# Surface energy, density of states near the Fermi level and mean nearest-neighbour distance of films with (0001) faces

The workflow computed surface energy, density of states near the Fermi level and mean nearest-neighbour distance for 10 films with (0001) faces. It used PBEsol as the method and the unnamed code as the program. The results are collected in the following table.

| crystal | crystal structure | film | surface energy (J/m²) | DOS within 0.2 eV of the Fermi level (states/eV per atom) | mean nearest-neighbour distance (Å) |
|---|---|---|---|---|---|
| Ag3Au2(0001) | R-3m | 11.8 Å | 1.1 | 0.3 | 2.865 |
| Ag(0001) | P6_3/mmc | 16.5 Å | 1.0 | 0.3 | 2.854 |
| Pt2Bi3Sb(0001) | R-3 | 7.9 Å | 0.6 | 0.5 | 2.815 |
| BaMo3Te3(0001) | P6_3/m | 6.8 Å | 0.9 | 0.9 | 2.765 |
| Ti(0001) | hcp | 11.5 Å | 2.2 | 1.4 | 2.745 |
| Cu3Ge(0001) | P6_3/mmc | 12.5 Å | 1.1 | 0.3 | 2.552 |
| Al4CoIr2(0001) | R-3m | 13.3 Å | 1.6 | 0.5 | 2.485 |
| Co3Si(0001) | P6_3/mmc | 7.8 Å | 2.6 | 1.6 | 2.380 |
| Sr3MnN3(0001) | P6_3/m | 10.4 Å | 0.6 | 0.4 | 2.084 |
| InCu3O2(0001) | R-3m | 16.2 Å | 0.2 | 0.1 | 1.922 |

The mean nearest-neighbour distance does not follow the surface energy in any clear way here. The mean nearest-neighbour distance ranges from 1.922 Å for InCu3O2(0001) to 2.865 Å for Ag3Au2(0001).